Crystals of two elements: minimum direct gap, density and volume per atom

Table lists 8 crystals of two elements with minimum direct gap, density and volume per atom, calculated with LAK in VASP. Mean atomic mass is not a calculated result. It follows from the formula.

| crystal | structure | minimum direct gap (eV) | mean atomic mass (u) | density (g/cm³) | volume per atom (Å³) |
|---|---|---|---|---|---|
| Si3C5 | P-43m | 2.25 | 18 | 3.2 | 9.24 |
| Si3N4 | Fd-3m | 4.45 | 20 | 4.0 | 8.28 |
| V2O5 | C2/c | 1.74 | 26 | 4.1 | 10.42 |
| CdO | wurtzite | 0.28 | 64 | 6.2 | 17.14 |
| Rb2S | antifluorite | 2.62 | 68 | 2.9 | 39.08 |
| CsF | rock salt | 6.05 | 76 | 4.7 | 27.11 |
| Lu2O3 | P6/mmm | 2.66 | 80 | 7.7 | 17.13 |
| CsCl | rock salt | 5.30 | 84 | 3.3 | 42.21 |

Range of volume per atom: from 8.28 Å³ for Si3N4 to 42.21 Å³ for CsCl. Crystals with a larger volume per atom mostly have a higher mean atomic mass as well. Rb2S and Lu2O3 go against the trend. Volume per atom: 39.08 Å³ and 17.13 Å³. Mean atomic mass: 68 u and 80 u, so the mean atomic mass of Rb2S is lower.